Films that contain tin: minimum direct gap, electron affinity and ionisation energy

Below are minimum direct gap, electron affinity and ionisation energy for 7 films that contain tin. The values were computed with PBE+D3, using VASP. Structures: relaxed with PBE prior to these calculations.

```
crystal,crystal structure,film,minimum direct gap (eV),electron affinity (eV),ionisation energy (eV)
SiGeSn2(001),C2/m,"7.5 Å, H-capped",0.8,4.106,4.842
Si3SnC4(11-20),P3m1,8.1 Å,0.3,4.657,4.943
Cd2SnO4(010),Pbam,5.1 Å,0.9,4.717,5.624
Cs2SnI6(111),Fm-3m,20.9 Å,0.4,5.299,5.700
Sn3N4(0001),P6_3/m,3.5 Å,1.3,4.913,6.051
Mg2SnO4(100),Pbam,7.8 Å,1.8,4.850,6.529
GeSnO4(001),P2_1/c,7.7 Å,1.2,6.020,7.215
```

Of the crystals listed, Mg2SnO4(100) has the largest minimum direct gap and Si3SnC4(11-20) the smallest. In most cases, the larger the minimum direct gap, the higher the ionisation energy. SiGeSn2(001) and Si3SnC4(11-20) depart from this. The minimum direct gap of SiGeSn2(001) is larger (0.8 eV against 0.3 eV), but its ionisation energy is lower (4.842 eV against 4.943 eV). The 3 crystals that contain oxygen have a mean minimum direct gap of 1.3 eV, the others one of 0.7 eV.